## Work function, surface energy and mean nearest-neighbour distance of films with (11-20) faces that contain carbon

This table covers 9 films with (11-20) faces that contain carbon. For each, the work function, surface energy and mean nearest-neighbour distance were computed with PBE. GPAW was used.

```json
[
  {"crystal": "Mo2C(11-20)", "crystal structure": "P-3m1", "film": "7.7 Å", "work function (eV)": 4.01, "surface energy (J/m²)": 3.0, "mean nearest-neighbour distance (Å)": 2.069},
  {"crystal": "NbVC(11-20)", "crystal structure": "P3m1", "film": "4.5 Å", "work function (eV)": 3.51, "surface energy (J/m²)": 3.0, "mean nearest-neighbour distance (Å)": 2.024},
  {"crystal": "SiC(11-20)", "crystal structure": "R-3m", "film": "6.2 Å", "work function (eV)": 4.98, "surface energy (J/m²)": 2.4, "mean nearest-neighbour distance (Å)": 1.680},
  {"crystal": "TaSiC2(11-20)", "crystal structure": "R3m", "film": "8.0 Å", "work function (eV)": 4.10, "surface energy (J/m²)": 1.8, "mean nearest-neighbour distance (Å)": 1.915},
  {"crystal": "GeSiC2(11-20)", "crystal structure": "R3m", "film": "9.5 Å", "work function (eV)": 4.64, "surface energy (J/m²)": 1.8, "mean nearest-neighbour distance (Å)": 1.722},
  {"crystal": "Al2CS(11-20)", "crystal structure": "R-3m", "film": "4.8 Å", "work function (eV)": 4.05, "surface energy (J/m²)": 1.6, "mean nearest-neighbour distance (Å)": 2.044},
  {"crystal": "Si2GeC(11-20)", "crystal structure": "R3m", "film": "7.1 Å", "work function (eV)": 4.67, "surface energy (J/m²)": 1.1, "mean nearest-neighbour distance (Å)": 2.008},
  {"crystal": "Ge3C(11-20)", "crystal structure": "P6_3mc", "film": "5.5 Å", "work function (eV)": 4.60, "surface energy (J/m²)": 0.6, "mean nearest-neighbour distance (Å)": 2.109},
  {"crystal": "BaHfCCl(11-20)", "crystal structure": "R3m", "film": "5.4 Å", "work function (eV)": 1.96, "surface energy (J/m²)": 0.5, "mean nearest-neighbour distance (Å)": 2.355}
]
```

In most cases, a larger mean nearest-neighbour distance goes with a smaller work function. Exceptions may occur. One exception is Ge3C(11-20) compared with NbVC(11-20): Ge3C(11-20) has the larger mean nearest-neighbour distance of the two (2.109 Å against 2.024 Å), yet its work function is larger (4.60 eV against 3.51 eV). The work function ranges from 1.96 eV for BaHfCCl(11-20) to 4.98 eV for SiC(11-20).